LDA (VWN) calculations in FLEUR give the minimum direct gaps shown below for 16 crystals that contain selenium. All crystal structures had been relaxed with r2SCAN before these calculations. The mean atomic mass is taken from the formula rather than computed.

```
crystal              minimum direct gap (eV)  mean atomic mass (u)
GaInCdSe4 (I-4)                         0.99                  87.5
Ge2Sn2Te3Se (Cm)                        0.45                 105.6
MgSe (P4_2/mnm)                         2.35                  51.6
Pb2SeS (P4/nmm)                         0.26                 131.4
Mg2AlCuSe4 (I-42m)                      1.31                  56.9
Sr3SeO2 (P-3m1)                         1.68                  62.3
SnPb2Te2Se (P-3m1)                      0.33                 144.5
Zn3HgSe2S2 (Pmm2)                       0.48                  77.3
Zn3Cd3Se2S4 (P3m1)                      0.91                  68.3
LiInSe2 (I4/mcm)                        1.16                  69.9
Pb5Se4S (Immm)                          0.27                 138.4
Pb6Te5Se (P2/m)                         0.51                 163.3
K2Se (antifluorite)                     2.03                  52.4
CaGa2Se4 (I-4)                          2.08                  70.8
Zn4Se3S (P-43m)                         1.20                  66.3
ZnSe (P4_2/mnm)                         1.17                  72.2
```

- Where the mean atomic mass is higher, the minimum direct gap is usually smaller.
- This does not hold for Pb6Te5Se and Pb2SeS. Although Pb6Te5Se has the higher mean atomic mass (163.3 u against 131.4 u), its minimum direct gap of 0.51 eV is larger than the 0.26 eV of Pb2SeS.
- In a further exception, the mean atomic mass of CaGa2Se4 is higher than that of Mg2AlCuSe4, 70.8 u against 56.9 u, while its minimum direct gap is larger, 2.08 eV against 1.31 eV.
- With 2.35 eV, MgSe tops the table in minimum direct gap. At the bottom is Pb2SeS, with 0.26 eV.